Calculations with HSE06 in VASP give the minimum direct gap and electron affinity of 9 films with (001) faces. The table collects the results. The crystal structures had been relaxed beforehand with PBEsol.

| crystal | crystal structure | film | minimum direct gap (eV) | electron affinity (eV) |
|---|---|---|---|---|
| Mg5Zn3Hg2O10(001) | – | 11 Å, Hg at the surface | 2.8 | 3.2 |
| ScAlSi2O7(001) | – | 9 Å, Sc at the surface | 3.2 | 1.2 |
| InAuCl2(001) | – | 9 Å, Au at the surface | 4.1 | 3.3 |
| MgGeO3(001) | C2/c | 10.2 Å | 4.2 | 3.3 |
| TiGe2O6(001) | C2/c | 10.5 Å | 4.4 | 4.1 |
| Sc2SnO5(001) | – | 10 Å, O at the surface | 5.0 | 1.7 |
| La2O3(001) | P-3m1 | 18.1 Å | 5.5 | 1.1 |
| SrPbF4(001) | – | 8 Å, Sr at the surface | 6.1 | 1.4 |
| NaAsF6(001) | Fm-3m | 12.1 Å | 7.5 | 4.0 |

Here the electron affinity does not follow the minimum direct gap in any clear way. The electron affinity spans a range from 1.1 eV for La2O3(001) to 4.1 eV for TiGe2O6(001).